# Crystals of space group R32, mean nearest-neighbour distance and minimum direct gap

The table holds 17 crystals of space group R32 with their mean nearest-neighbour distance and minimum direct gap, all calculated with PBEsol using VASP 6.6.1.

| crystal | mean nearest-neighbour distance (Å) | minimum direct gap (eV) |
|---|---|---|
| LaYSc2O6 | 2.11 | 3.909 |
| Al3InO6 | 1.90 | 3.703 |
| CaZrGa2O6 | 1.99 | 3.470 |
| LaSc2AlO6 | 1.95 | 3.594 |
| KP2HO6 | 1.80 | 0.419 |
| MgSiO3 | 1.84 | 5.280 |
| ScFeO3 | 1.98 | 0.924 |
| LaScIn2O6 | 2.09 | 2.919 |
| GaIn3O6 | 2.05 | 1.427 |
| LaIn2BiO6 | 2.18 | 2.051 |
| LaScO3 | 2.18 | 3.950 |
| LiTa2CuO6 | 1.97 | 0.922 |
| Y2SnPbO6 | 2.10 | 1.222 |
| Al2PbB2O7 | 1.55 | 4.615 |
| LaLuAl2O6 | 1.97 | 4.966 |
| CsLiNb2O6 | 2.17 | 1.491 |
| Sc5BN6 | 1.86 | 2.034 |

Sorting by the minimum direct gap does not bring the mean nearest-neighbour distance into any recognisable order.